### A comparison of maximum atomic spin moment and maximum gap near the Fermi level in point defects in crystals that contain selenium

This section looks at 7 point defects in crystals that contain selenium. For each of them, the maximum atomic spin moment and maximum gap near the Fermi level were calculated with LDA, using CP2K 2026.2. For the relaxation of the crystal structures, PBE was used, a different method from the one behind these values.

```
crystal      crystal structure                                                defect  max. spin moment of an atom (μB)  max. gap near the Fermi level (eV)
ZnAl2Se4                   I-4                          Zn vacancy, cell of 34 atoms                              0.36                               1.713
Mg2Se3C2O3                  C2                             F-doped, cell of 30 atoms                              0.74                               1.487
AlInHgSe2S2                 C2                          Hg vacancy, cell of 34 atoms                              0.49                               1.020
Cs5AgSe3                 P-62m            Cs vacancy (3-fold site), cell of 26 atoms                              0.12                               0.725
Cr2SiGeSe6                   –                     In-doped, sheet, cell of 40 atoms                              3.35                               0.484
KSbSe2                    P2/c                            Bi-doped, cell of 32 atoms                              0.74                               0.469
Zn2TeSe                   P3m1  Zn vacancy (next to 1 Se and 3 Te), cell of 35 atoms                              0.00                               0.326
```

Of the crystals in the table, the Zn vacancy in ZnAl2Se4 has the largest maximum gap near the Fermi level, at 1.713 eV, and the Zn vacancy in Zn2TeSe has the smallest maximum gap near the Fermi level, at 0.326 eV. Knowing the maximum atomic spin moment of a crystal here does not say much about its maximum gap near the Fermi level.